The table lists the work function, band gap and mean nearest-neighbour distance of 8 films that contain arsenic, all calculated with PBE in VASP 6.6.1.

```
crystal	crystal structure	film	work function (eV)	band gap (eV)	mean nearest-neighbour distance (Å)
InAs(010)	rock salt	6.1 Å	4.55	0.0	2.821
Na2PdAs2(100)	Cmcm	9.0 Å	3.53	0.0	2.692
AlGa2As3(001)	–	8 Å, Ga at the surface	4.72	0.0	2.639
BaMnCoAs2(100)	I-4m2	6.0 Å	3.11	0.0	2.547
NiAs2(111)	–	10 Å, As at the surface	4.75	0.0	2.511
LiFeAs(100)	P4/nmm	7.6 Å	4.12	0.0	2.411
CoPdAs(001)	Pnma	10.4 Å	4.64	0.0	2.390
GaNi2As(010)	Pmc2_1	11.6 Å	4.54	0.0	2.340
```

At the top of the range in mean nearest-neighbour distance stands InAs(010) with 2.821 Å. At the bottom stands GaNi2As(010) with 2.340 Å. We find no clear connection between the work function and the mean nearest-neighbour distance among these crystals.